Table of volume per atom and net spin moment per atom for crystals of four elements

Listed below are the calculated volume per atom and net spin moment per atom of 10 crystals of four elements. The calculations were done with PBE in VASP.

```
crystal      structure  volume per atom (Å³)  net moment per atom (μB)
Lu3AlFe6Ni2   P6_3/mmc                  14.7                     0.949
V4Mn2Si3Ge2       Ibam                  13.2                     0.463
Cs2MnPtI6        P-3m1                  41.5                     0.309
FeNi2W3B         Fd-3m                  12.5                     0.204
CeCu2SiGe         I4mm                  17.0                     0.088
Lu3V2MnGe6        Cmmm                  17.6                     0.000
Ni2Au2RhB2        Pbam                  12.4                     0.000
Sc2CrAsP          Pnma                  17.6                     0.000
V7CrAs2P4         Cmcm                  13.7                     0.000
K2MgNi4Ge3      I4/mmm                  19.7                     0.000
```

No clear trend links the net spin moment per atom to the volume per atom in this table. These calculations say nothing about whether each crystal can be made. Some of them exist only on paper so far.